Results for films that contain nickel: work function and density of states near the Fermi level

This memo reports the work function and density of states near the Fermi level of 7 films that contain nickel. All values were calculated with PBE using SIESTA. The crystal structures used here had previously been relaxed with PBEsol.

| crystal | crystal structure | film | work function (eV) | DOS within 0.2 eV of the Fermi level (states/eV per atom) |
|---|---|---|---|---|
| NiSi2(111) | fluorite | 9.3 Å | 4.5 | 0.332 |
| NiPdSi2(100) | Pmn2_1 | 11.9 Å | 4.5 | 0.380 |
| NiPdGe2(100) | Pmn2_1 | 5.2 Å | 4.3 | 0.416 |
| Co2NiSi6(100) | I4/mmm | 3.8 Å | 4.6 | 0.469 |
| HfCoNiSi2(100) | I-4m2 | 3.7 Å | 4.2 | 0.573 |
| NiSi(100) | Pnma | 5.1 Å | 4.7 | 0.734 |
| Ni3Te2(010) | P2_1/m | 5.6 Å | 4.4 | 0.906 |

Within this set of crystals, the density of states near the Fermi level shows no evident dependence on the work function. The largest work function in the table belongs to NiSi(100) (4.7 eV). The smallest belongs to HfCoNiSi2(100) (4.2 eV).